Listed below are 17 films with (11-20) faces together with their surface energy and band gap. These values were obtained from calculations with r2SCAN performed in GPAW 26.7.0.

| crystal | crystal structure | film | surface energy (J/m²) | band gap (eV) |
|---|---|---|---|---|
| LuYO3(11-20) | P3m1 | 3.6 Å | 1.41 | 3.2 |
| ZnCdTe2(11-20) | P3m1 | 4.4 Å | 0.21 | 2.9 |
| MgCdTe2(11-20) | R3m | 9.2 Å | 0.32 | 2.4 |
| CaZn2P2(11-20) | P-3m1 | 4.0 Å | 0.81 | 2.0 |
| Cd2HgS3(11-20) | P3m1 | 6.2 Å | 0.42 | 1.7 |
| GaAs(11-20) | wurtzite | 6.1 Å | 0.67 | 1.2 |
| CaBe2As2(11-20) | P-3m1 | 5.8 Å | 0.77 | 1.1 |
| AlTlAsP(11-20) | P3m1 | 12.3 Å | 0.42 | 0.8 |
| AuPt(11-20) | WC type | 8.3 Å | 1.46 | 0.0 |
| Al2In(11-20) | CdI2 type | 7.5 Å | 0.48 | 0.0 |
| MoB2(11-20) | P6/mmm | 4.5 Å | 2.35 | 0.0 |
| Al3NiPt(11-20) | P3m1 | 4.1 Å | 1.69 | 0.0 |
| CaSi2(11-20) | R-3m | 7.6 Å | 1.20 | 0.0 |
| TiNbC2(11-20) | R-3m | 9.3 Å | 3.57 | 0.0 |
| TiMoC2(11-20) | R-3m | 6.1 Å | 3.06 | 0.0 |
| YB2(11-20) | P6/mmm | 6.5 Å | 2.01 | 0.0 |
| Al3CuPt(11-20) | P3m1 | 6.3 Å | 1.34 | 0.0 |

The surface energy and the band gap tended to move in opposite directions: where the surface energy was higher, the band gap was usually smaller. This did not hold for LuYO3(11-20) and AlTlAsP(11-20). The surface energy of LuYO3(11-20), 1.41 J/m², exceeded that of AlTlAsP(11-20), 0.42 J/m², but the band gap of LuYO3(11-20) was larger, at 3.2 eV against 0.8 eV. The highest surface energy in the table was found for TiNbC2(11-20) (3.57 J/m²), the lowest for ZnCdTe2(11-20) (0.21 J/m²).